Below are the change in volume per atom and distance to the site's neighbours of 15 point defects in crystals that contain magnesium, all calculated in UPET at the PET-OMat-S+D3(BJ) level.

| crystal | crystal structure | defect | change in volume (%) | mean distance to neighbours (Å) |
|---|---|---|---|---|
| MgI2 | CdI2 type | Se-doped, cell of 27 atoms | -1.6 | 2.57 |
| NaMgSb | P4/nmm | Li-doped, cell of 24 atoms | -1.5 | 3.16 |
| KMgF3 | cubic perovskite | Na-doped, cell of 35 atoms | -1.0 | 2.80 |
| MgZn5Te3S3 | Pm | Li-doped, cell of 24 atoms | -1.0 | 2.51 |
| Mg2B2O5 | P-1 | 12.5% Ga | -0.4 | 2.04 |
| MgZnO2 | P4/mmm | Li-doped, −1.5% biaxial strain in the (001) plane, cell of 32 atoms | -0.4 | 2.12 |
| MgZn3O4 | P-43m | Cu-doped, cell of 32 atoms | -0.3 | 1.99 |
| MgHg4S5 | I-4m2 | 10% P | -0.1 | 2.46 |
| Mg5Zn2O7 | C2/m | Al-doped, cell of 42 atoms | 0.1 | 1.98 |
| MgCdSn2O6 | R3 | Sb-doped, cell of 40 atoms | 0.8 | 2.33 |
| Mg2SiSnO6 | R3 | Ge-doped, cell of 70 atoms | 0.9 | 1.92 |
| MgCd2S3 | P3m1 | P-doped, cell of 24 atoms | 0.9 | 2.47 |
| Mg2Zn2HgSe5 | I-4m2 | I-doped, cell of 50 atoms | 1.3 | 2.89 |
| MgAl2Se2S2 | R-3m | Bi-doped, −2.4% biaxial strain in the (0001) plane, cell of 28 atoms | 1.7 | 2.71 |
| MgZnGeO4 | Imma | F-doped, cell of 28 atoms | 2.2 | 2.20 |

In this table, change in volume per atom and distance to the site's neighbours show no clear relation. Mean distance to the site's neighbours: 2.08 Å for the 7 crystals that contain oxygen, 2.70 Å for the rest. The distance to the site's neighbours ranges from 1.92 Å for Ge-doped Mg2SiSnO6 to 3.16 Å for Li-doped NaMgSb.